## Computed band gaps across crystals that contain chlorine

This table collects 10 crystals that contain chlorine. Their band gaps were calculated with ABINIT 10.8.3 at the LDA level. The geometries going into these calculations come from a prior relaxation with r2SCAN+D3(BJ). Mean atomic masses are taken from the formulas and are not part of the calculated output.

| crystal | mean atomic mass (u) | band gap (eV) |
|---|---|---|
| ZrCl4 (P2/c) | 46.6 | 3.426 |
| ScAlCl6 (R3) | 35.6 | 3.547 |
| CdCl2 (R-3m) | 61.1 | 3.139 |
| MgCl2 (R-3m) | 31.7 | 5.233 |
| TiCl4 (P2/c) | 37.9 | 2.300 |
| AlCl3 (R-3) | 33.3 | 5.199 |
| HgCl (I4/mmm) | 118.0 | 2.192 |
| ZrHfCl8 (P2) | 55.3 | 3.463 |
| HfCl4 (P2/c) | 64.1 | 3.791 |
| ScCl3 (R-3) | 37.8 | 3.486 |

Of all entries, HgCl has the smallest band gap and MgCl2 the largest, at 2.192 eV and 5.233 eV respectively. The band gap mostly runs against the mean atomic mass: when the mean atomic mass is higher, the band gap is usually smaller. One exception is HfCl4. Its mean atomic mass is higher than that of TiCl4 (64.1 u against 37.9 u), yet its band gap is larger (3.791 eV against 2.300 eV). Take TiCl4 2.300 eV, ZrCl4 3.426 eV, HfCl4 3.791 eV: a single element moves down its group from one entry to the next, and the band gap goes up every time.